Calculated density and Young's modulus for crystals of space group Fm-3m

This file holds density and Young's modulus for 9 crystals of space group Fm-3m. The values come from PET-MAD-S 1.6 calculations run in UPET 0.3.1.

```
crystal    density (g/cm³)  Young's modulus (GPa)
Cs2WCl6              4.100                  19.22
Li3Pb                5.132                  40.42
Mg2CuAuF6            5.943                 102.69
Ba2ZrTiO6            6.167                 257.50
Cs2CdHgF6            6.191                  54.80
LiInW2O6             8.034                 259.71
Nb3Mo                8.905                  82.60
AlRe3               16.843                 169.10
HfTaIr6             20.835                 464.93
```

The density is highest for HfTaIr6 and lowest for Cs2WCl6. The values are 20.835 g/cm³ and 4.100 g/cm³. As a rule of thumb, a higher density comes with a higher Young's modulus in this table. Some crystals do not follow it.

Nb3Mo is an exception. Its density is higher than that of Ba2ZrTiO6 (8.905 g/cm³ against 6.167 g/cm³). Yet its Young's modulus is lower: 82.60 GPa against 257.50 GPa. Ba2ZrTiO6 and Cs2CdHgF6 have nearly the same density (6.167 g/cm³ and 6.191 g/cm³). Their Young's modulus differs clearly: 257.50 GPa against 54.80 GPa.